## The volume per atom, shear modulus and Poisson's ratio of crystals of space group C2/m

The following table gathers 9 crystals of space group C2/m. For each of them, the volume per atom, shear modulus and Poisson's ratio were obtained by calculation with MACE-MPA-0 in MACE.

\begin{tabular}{lrrr}
\hline
crystal & volume per atom (Å³) & shear modulus (GPa) & Poisson's ratio \\
\hline
LuAlSe3 & 24.208 & 13 & 0.37 \\
TiRuSb2O6 & 13.059 & 34 & 0.36 \\
Sr2HfTaO6 & 13.650 & 48 & 0.36 \\
CaMgSe2 & 28.483 & 14 & 0.34 \\
Ca6Ge2SO & 24.862 & 21 & 0.30 \\
LaY5Nb2O14 & 13.778 & 70 & 0.28 \\
Ti3GeO8 & 10.440 & 107 & 0.27 \\
Al3InO6 & 11.074 & 81 & 0.26 \\
Hf5C2N3 & 11.904 & 183 & 0.24 \\
\hline
\end{tabular}

The shear modulus tends to run against the Poisson's ratio. Crystals whose Poisson's ratio is higher mostly show a lower shear modulus, though not in every case. Compare Sr2HfTaO6 with Ca6Ge2SO. The Poisson's ratio is 0.36 for Sr2HfTaO6 and 0.30 for Ca6Ge2SO, so that of Sr2HfTaO6 is higher. Even so, the shear modulus of Sr2HfTaO6, 48 GPa, is higher than that of Ca6Ge2SO, 21 GPa. The highest Poisson's ratio in the table belongs to LuAlSe3 (0.37), the lowest to Hf5C2N3 (0.24).